Calculated mean nearest-neighbour distance, band gap and ionisation energy for films that contain oxygen

Here are 13 films that contain oxygen. The columns show mean nearest-neighbour distance, band gap and ionisation energy. These are calculated values. The method is PBE, and the program is Quantum ESPRESSO.

| crystal | crystal structure | film | mean nearest-neighbour distance (Å) | band gap (eV) | ionisation energy (eV) |
|---|---|---|---|---|---|
| LiTaO3(11-20) | R3c | 5.2 Å | 1.87 | 3.866 | 6.310 |
| ScInO3(100) | C2/m | 17.3 Å | 2.08 | 2.382 | 6.672 |
| HfTiO4(100) | Pmn2_1 | 5.9 Å | 1.84 | 4.139 | 7.562 |
| CaWO4(001) | I4_1/a | 11.5 Å | 1.91 | 3.972 | 7.605 |
| CaSO4(110) | F-43m | 6.0 Å | 1.61 | 5.096 | 7.404 |
| CaZrO3(100) | Pnma | 8.7 Å | 2.09 | 3.708 | 6.010 |
| TiO2(001) | rutile | 7.4 Å | 1.88 | 1.538 | 5.684 |
| K4I2O(100) | I4/mmm | 10.7 Å | 2.89 | 1.245 | 3.075 |
| Cs2HgO2(110) | I4/mmm | 12.8 Å | 2.34 | 2.111 | 3.582 |
| ZrHfO4(010) | Pmmn | 3.6 Å | 1.99 | 3.723 | 6.207 |
| Ag2O(111) | Pn-3m | 11.1 Å | 2.09 | 0.351 | 5.079 |
| MgV2O6(010) | C2/m | 5.2 Å | 1.73 | 2.532 | 7.618 |
| CsClO4(001) | F-43m | 4.0 Å | 1.80 | 5.248 | 6.764 |

The mean nearest-neighbour distance and the ionisation energy tend to move in opposite directions. A larger mean nearest-neighbour distance usually comes with a lower ionisation energy. An exception is ScInO3(100) compared with TiO2(001). Its mean nearest-neighbour distance is larger: 2.08 Å versus 1.88 Å. Its ionisation energy is higher: 6.672 eV versus 5.684 eV. Among these crystals, K4I2O(100) has the largest mean nearest-neighbour distance. CaSO4(110) has the smallest one.